For 12 films that contain aluminium, the ionisation energy, electron affinity and minimum direct gap were calculated with PW91 in SIESTA and are given in the table. Prior to these calculations, the structures had been relaxed with PBE.

```
crystal            crystal structure    film  ionisation energy (eV)  electron affinity (eV)  minimum direct gap (eV)
LiAlO2(001)                 P4_12_12   6.3 Å                    6.42                     2.6                    3.839
ScAlInN3(11-20)                 P3m1   7.9 Å                    3.93                     3.6                    0.339
AlP(110)                 zinc blende   9.7 Å                    5.61                     4.6                    1.294
Sc3AlN4(11-20)                  R-3m   7.8 Å                    3.15                     2.9                    0.279
AlGa2SbP2(11-20)                P3m1   8.1 Å                    4.92                     3.9                    1.282
AlBN2(11-20)                    P3m1   4.3 Å                    4.96                     3.1                    1.913
Al3Ga2Sb3As2(010)                 Cm   8.5 Å                    4.81                     3.8                    0.975
AlGa2As3(010)                   Imm2  12.2 Å                    5.03                     4.0                    1.327
AlInSbAs(11-20)                  R3m   8.7 Å                    4.81                     3.8                    1.095
KAlF4(100)                     I-4m2   7.3 Å                    9.02                     2.6                    6.451
Al2PN(11-20)                    P3m1   8.7 Å                    4.94                     3.8                    1.119
Al2BAs3(11-20)                  P3m1   5.8 Å                    4.47                     4.3                    0.206
```

- The largest minimum direct gap in the table is found for KAlF4(100) (6.451 eV), the smallest for Al2BAs3(11-20) (0.206 eV).
- The minimum direct gap mostly increases along with the ionisation energy.
- AlP(110) does not follow this tendency. Compared with AlBN2(11-20), it has the higher ionisation energy (5.61 eV against 4.96 eV), but the smaller minimum direct gap (1.294 eV against 1.913 eV).